Calculated band gaps for crystals of space group Pnnm

Quantum ESPRESSO 7.5 was used to calculate band gaps at the PBE level for 9 crystals of space group Pnnm, and the table reports the values obtained. The mean atomic mass is not a calculated result. It follows directly from the chemical formula. PBE usually underestimates band gaps relative to measurement.

| crystal | band gap (eV) | mean atomic mass (u) |
|---|---|---|
| Mg3B2O6 | 5.222 | 17.3 |
| Ga2SiO5 | 3.218 | 30.9 |
| Mg3B2S6 | 1.792 | 26.1 |
| Mg3B2Se6 | 1.318 | 51.7 |
| MoP2O8 | 1.149 | 26.0 |
| WMoN2 | 0.000 | 77.0 |
| Ag3Ir | 0.000 | 129.0 |
| PtGe2 | 0.000 | 113.4 |
| CuAgSn2 | 0.000 | 102.2 |

A higher mean atomic mass is mostly accompanied by a smaller band gap. Compare Ga2SiO5 (mean atomic mass 30.9 u, band gap 3.218 eV) with MoP2O8 (mean atomic mass 26.0 u, band gap 1.149 eV). Here the crystal with the higher mean atomic mass has the larger band gap. For Mg3B2O6 5.222 eV, Mg3B2S6 1.792 eV, Mg3B2Se6 1.318 eV, which differ only in one element taken from successive periods of the same group, each step down the group lowers the band gap. Mean band gap: 3.196 eV for the 3 crystals that contain oxygen, 0.518 eV for the remaining crystals.